# Point defects in crystals that contain iodine: gap between filled and empty levels and maximum atomic spin moment

This table covers 10 point defects in crystals that contain iodine. For each, it gives the gap between filled and empty levels and maximum atomic spin moment. We calculated them with HSE06 in VASP. The geometries come from an earlier relaxation with r2SCAN.

| crystal | crystal structure | defect | gap between filled and empty levels (eV) | max. spin moment of an atom (μB) |
|---|---|---|---|---|
| CsIO3 | R3m | N-doped, cell of 45 atoms | 2.51 | 0.587 |
| CaI2 | Pnnm | H interstitial, cell of 25 atoms | 2.23 | 0.255 |
| ZnI2 | – | Se-doped, sheet, cell of 36 atoms | 1.64 | 0.502 |
| NaIO2F2 | Cmcm | Hg-doped, cell of 24 atoms | 1.20 | 0.486 |
| LiIO3 | P6_3 | F interstitial, cell of 31 atoms | 0.75 | 0.151 |
| BaI2 | P-62m | I vacancy (11-fold site), cell of 26 atoms | 0.35 | 0.014 |
| Mg2AlIN2 | I-4m2 | Li-doped, cell of 30 atoms | 0.21 | 0.158 |
| Cs2PtI6 | Fm-3m | 16.7% Te | 0.00 | 0.494 |
| AgIO3 | P6_3 | 16.7% W | 0.00 | 0.068 |
| MnSbSe2I | C2/m | 25% Sn | 0.00 | 4.479 |

There is no clear trend between the maximum atomic spin moment and the gap between filled and empty levels among these crystals. With 0.502 μB and 0.494 μB, Se-doped ZnI2 and Cs2PtI6 with 16.7% Te hardly differ in maximum atomic spin moment. In gap between filled and empty levels they clearly do, with 1.64 eV and 0.00 eV.